The table lists the calculated Young's modulus, mean nearest-neighbour distance and bulk modulus of 17 crystals of three elements, obtained with PBE in Quantum ESPRESSO. Mean atomic masses are obtained from the formulas alone and are not results of the calculations.

```
crystal                    Young's modulus (GPa)  mean nearest-neighbour distance (Å)  bulk modulus (GPa)  mean atomic mass (u)
Rb2SiF6 (Fm-3m)                               20                                 2.02                17.1                 34.78
LiInSe (P4/mmm)                               31                                 2.69                24.2                 66.91
LiGaF4 (P-43m)                                36                                 1.82                40.5                 25.44
Li4Br3Cl (Pm-3m)                              42                                 2.71                27.1                 37.87
CsPbF3 (cubic perovskite)                     44                                 2.65                39.3                 79.42
Li4BrCl3 (Pm-3m)                              47                                 2.63                30.0                 26.75
MnTlF3 (cubic perovskite)                     63                                 2.33                64.9                 63.26
Zn4TeSe3 (P-43m)                              66                                 2.52                52.9                 78.25
NaLaO2 (I4_1/amd)                             96                                 2.44                83.4                 48.47
TiNiF6 (Fm-3m)                               102                                 1.90                86.8                 27.57
CdAs2O6 (P-31m)                              147                                 1.93               126.9                 39.81
Al2CuRh (P4/mmm)                             171                                 2.60               152.5                 55.10
ZnGa2O4 (spinel)                             200                                 2.00               161.9                 38.40
Li2SnN2 (P-3m1)                              205                                 2.11               113.3                 32.12
PbTiO3 (cubic perovskite)                    231                                 2.15               171.4                 60.61
Sc2GaN3 (I4/mmm)                             328                                 2.17               194.2                 33.61
NbVIr6 (Fm-3m)                               522                                 2.74               318.7                162.15
```

Among these crystals, NbVIr6 has the highest bulk modulus, at 318.7 GPa, and Rb2SiF6 the lowest bulk modulus, at 17.1 GPa. Crystals with a higher Young's modulus tend to have a higher bulk modulus. Against this tendency, Li4BrCl3 has a higher Young's modulus than LiGaF4 (47 GPa and 36 GPa) and still a lower bulk modulus (30.0 GPa and 40.5 GPa).